# Table of net spin moments per atom for crystals of space group Cmcm

Calculations with r2SCAN in VASP gave the net spin moments per atom of 8 crystals of space group Cmcm. The table shows the results. These calculations start from structures relaxed beforehand with PBE+U. The column for mean atomic mass does not come from the calculations. It is taken from the formula.

| crystal | net moment per atom (μB) | mean atomic mass (u) |
|---|---|---|
| NaVAg2F8 | 0.00 | 36.80 |
| SrLa3VO8 | 0.00 | 52.56 |
| CrCo2O5 | 0.25 | 31.23 |
| HfTlCoF7 | 0.30 | 57.48 |
| CrTl2O3 | 0.33 | 84.79 |
| VCrO3F2 | 0.43 | 26.99 |
| VMoO3F2 | 0.43 | 33.27 |
| VWO3F2 | 0.43 | 45.82 |

We find no clear link between the net spin moment per atom and the mean atomic mass here.